The table below lists longitudinal speed of sound and formation energy for 14 crystals that contain lanthanum. All values were calculated at the PBE level with the unnamed plane-wave code.

```
crystal              longitudinal speed of sound (km/s)  formation energy (eV/atom)
CaLa2CdAg4 (P4/mmm)                                 3.1                      -0.284
NaLaSO (P4/nmm)                                     4.6                      -2.302
SrLa2O4 (Cmcm)                                      4.6                      -3.141
LaInAu (P-62m)                                      3.4                      -0.767
LaGaB2O6 (R3)                                       5.7                      -2.536
KLaHf2O6 (P4/mmm)                                   6.2                      -3.222
La4ZrHf3O14 (R-3m)                                  6.1                      -3.521
LaZnPt2 (P4/mmm)                                    3.3                      -0.703
NaLaHf2O6 (Cmmm)                                    6.1                      -3.177
CaLaTi2O6 (Fm-3m)                                   7.7                      -3.155
La4MgZn3 (Im-3m)                                    3.6                      -0.244
LaAl3Pt (I4mm)                                      4.7                      -0.857
CaLaFe2O6 (Fm-3m)                                   7.0                      -2.191
LaZnSbS (P4/nmm)                                    3.0                      -1.073
```

La4MgZn3 has the highest formation energy in this set (-0.244 eV/atom). The lowest value is that of La4ZrHf3O14 (-3.521 eV/atom). In general, the longitudinal speed of sound is lower where the formation energy is higher. The relation is a tendency, not a rule. A counterexample is La4MgZn3 against LaZnSbS: its formation energy is higher (-0.244 eV/atom against -1.073 eV/atom), but its longitudinal speed of sound of 3.6 km/s is higher than the 3.0 km/s of LaZnSbS. A mean formation energy of -2.906 eV/atom is found for the 8 crystals that contain oxygen, and one of -0.655 eV/atom for the rest.